Formation energy and minimum direct gap in a set of crystals that contain silicon

The table gives calculated formation energy and minimum direct gap for 7 crystals that contain silicon. The calculations were done in GPAW at the PBEsol level. The mean atomic mass in the table is not a calculated result, since it follows directly from the formula.

| crystal | mean atomic mass (u) | formation energy (eV/atom) | minimum direct gap (eV) |
|---|---|---|---|
| Si7GeSn4 (Pm) | 62.0 | 0.10 | 0.18 |
| Si6GeSn (R3m) | 45.0 | 0.07 | 0.20 |
| SiPbO4 (Pmn2_1) | 49.9 | -1.62 | 0.37 |
| Si3Ge5 (Pmm2) | 55.9 | 0.02 | 0.54 |
| ZnSiCS (R3m) | 34.4 | -0.19 | 1.93 |
| WSiGe2O8 (P3) | 40.4 | -1.87 | 3.03 |
| KYSi2O6 (I-42m) | 28.0 | -2.69 | 3.67 |

Most of the time, the crystals whose minimum direct gap is larger are the ones whose formation energy is lower. This does not hold for Si3Ge5 and SiPbO4, though: the minimum direct gap of Si3Ge5 is larger (0.54 eV compared with 0.37 eV), yet its formation energy is higher than that of SiPbO4 (0.02 eV/atom compared with -1.62 eV/atom). KYSi2O6 comes out with the largest minimum direct gap in the table, 3.67 eV, while Si7GeSn4 has the smallest, 0.18 eV. We split the table into the 3 crystals that contain oxygen and the others. The mean minimum direct gap is 2.36 eV for the first group and 0.71 eV for the second.